Table of formation energy and mean nearest-neighbour distance for crystals that contain platinum

The data set covers 12 crystals that contain platinum. Their formation energy and mean nearest-neighbour distance are computed values, from PBEsol calculations run in the unnamed code. Please note that the mean atomic mass is fixed by the formula alone and is not one of the calculated quantities.

| crystal | formation energy (eV/atom) | mean nearest-neighbour distance (Å) | mean atomic mass (u) |
|---|---|---|---|
| SrCa5Li3Pt3 (Cm) | -0.4540 | 2.74 | 75 |
| Pt3Rh5 (I4/mmm) | -0.0149 | 2.71 | 137 |
| Na4PdPt (R-3m) | 0.2009 | 2.91 | 66 |
| Ni2PtRuSi2Ge2 (P1) | -0.5231 | 2.35 | 77 |
| Ca2PtO4 (Pbam) | -2.0838 | 2.11 | 48 |
| Pt4SiGe3 (Pm) | -0.5612 | 2.46 | 128 |
| Ga3Pt (Pm-3n) | -0.2983 | 2.57 | 101 |
| Ag3Pt (Cu3Au type) | 0.0137 | 2.83 | 130 |
| Co3Pt2Si10 (R-3m) | -0.5473 | 2.31 | 57 |
| ZnAgPt2 (Pmmm) | -0.2392 | 2.71 | 141 |
| Ni2Pt2W (C2/m) | -0.2503 | 2.59 | 138 |
| Fe3Ni8Pt (Pmmm) | -0.0968 | 2.47 | 69 |

As a rule, though not without exception, a larger mean nearest-neighbour distance is accompanied by a higher formation energy in this set. One counter-example is SrCa5Li3Pt3, whose mean nearest-neighbour distance of 2.74 Å is larger than the 2.47 Å of Fe3Ni8Pt. Even so, its formation energy is lower, at -0.4540 eV/atom compared with -0.0968 eV/atom. At 0.2009 eV/atom, the formation energy of Na4PdPt is the highest in the table, whereas that of Ca2PtO4, at -2.0838 eV/atom, is the lowest.